The following values of band gaps were calculated for 10 crystals that contain selenium with HSE06, using VASP. Prior to these calculations, the structures were relaxed with PBE. The mean atomic mass is not a calculated result but follows from the formula. The results do not indicate which of these crystals can actually be made. Some of them have so far only been proposed on paper.

| crystal | structure | band gap (eV) | mean atomic mass (u) |
|---|---|---|---|
| NaLi2HfCuSe4 | P-42m | 3.283 | 66.09 |
| ZnCdSeS | I2_12_12_1 | 2.091 | 72.21 |
| Y2MgSe4 | P-6m2 | 2.387 | 74.00 |
| Zn3Te2Se | P3m1 | 1.496 | 88.39 |
| Rb2Pd3Se4 | Fddd | 1.916 | 89.56 |
| Ge2SnTe2Se | P3m1 | 0.778 | 99.69 |
| MgHgTeSe | R3m | 0.901 | 107.87 |
| ZnPbTeSe | P3m1 | 1.214 | 119.79 |
| HoSe | rock salt | 0.000 | 121.95 |
| Hg2TeSe | P3m1 | 0.000 | 151.94 |

The mean band gap is 0.878 eV among the 5 crystals that contain tellurium and 1.935 eV among the others. In most cases, a larger band gap goes with a lower mean atomic mass. The tendency does not hold for ZnPbTeSe and Ge2SnTe2Se. The band gap of ZnPbTeSe is larger, 1.214 eV against 0.778 eV, but its mean atomic mass, 119.79 u, is higher than that of Ge2SnTe2Se, 99.69 u.